## Table of minimum optical phonon frequency, longitudinal speed of sound and shear modulus for crystals that contain cadmium

For 10 crystals that contain cadmium, we calculated the minimum optical phonon frequency, longitudinal speed of sound and shear modulus with PBE, using GPAW. The results are collected in the table.

| crystal | min. optical phonon at Γ (cm⁻¹) | longitudinal speed of sound (km/s) | shear modulus (GPa) |
|---|---|---|---|
| MgCdSeS (Pmm2) | 65 | 4.3 | 17.0 |
| CdSe (wurtzite) | 35 | 3.5 | 15.1 |
| Al2CdSe4 (spinel) | 72 | 4.5 | 26.3 |
| CdTe (wurtzite) | 29 | 3.1 | 13.4 |
| CdHgSeS (Pmm2) | 30 | 3.3 | 15.1 |
| KCdCl3 (cubic perovskite) | -28 | 4.0 | 12.6 |
| CsCdCl3 (cubic perovskite) | 48 | 3.6 | 14.2 |
| ZnCdSeS (Pmm2) | 60 | 4.2 | 21.8 |
| Cd2HgTe2S (P3m1) | 22 | 3.1 | 13.9 |
| Cd2TeSe (P-4m2) | 39 | 3.3 | 14.4 |

The minimum optical phonon frequency ranges from -28 cm⁻¹ for KCdCl3 to 72 cm⁻¹ for Al2CdSe4. On the whole, the shear modulus rises with the minimum optical phonon frequency: where the minimum optical phonon frequency is higher, the shear modulus is mostly higher too.

CsCdCl3 and CdHgSeS go against this tendency. The minimum optical phonon frequency is 48 cm⁻¹ for CsCdCl3 and 30 cm⁻¹ for CdHgSeS, so it is higher for CsCdCl3, but the shear modulus of CsCdCl3 is lower: 14.2 GPa compared with 15.1 GPa. Averaged over the 6 crystals that contain selenium, the minimum optical phonon frequency comes to 50 cm⁻¹. The other crystals average 18 cm⁻¹. In the phonon table, a negative frequency stands for an imaginary one. An imaginary frequency means that the structure is not stable in this form.